The elastic constant C33 and product of resistivity and mean free path of crystals that contain tantalum

For 14 crystals that contain tantalum, the following table gives the elastic constant C33 and product of resistivity and mean free path as calculated with r2SCAN in the unnamed plane-wave code.

```
crystal   structure  C33 (GPa)  resistivity × mean free path (×10⁻¹⁶ Ω m²)
TaNb2Ru3     P4/mmm     322.19                                         7.9
TaMo2C2N      P-3m1     503.69                                         8.0
TaNbRu2      P4/mmm     350.23                                         8.3
TiTaMo         P3m1     260.94                                         8.6
TaNbN        P4/nmm     401.41                                         9.7
Ta2Mo3         R-3m     333.28                                         9.8
TaNbN          P3m1     421.16                                        10.1
TaAl2Rh      P4/mmm     240.99                                        11.2
Ta2MoN3         P-6     596.42                                        12.8
TiTaGe2        R-3m     181.91                                        13.0
TaWMoAs3       P3m1     399.34                                        13.6
TaWGe4       P4/mmm     380.48                                        20.0
TaVC           P3m1     481.03                                        23.0
Ta2AsP        P-6m2     416.49                                        56.4
```

The elastic constant C33 ranges from 181.91 GPa for TiTaGe2 to 596.42 GPa for Ta2MoN3. The table shows no clear relation between the product of resistivity and mean free path and the elastic constant C33. The 4 crystals that contain nitrogen have a mean elastic constant C33 of 480.67 GPa, the others a mean of 336.69 GPa.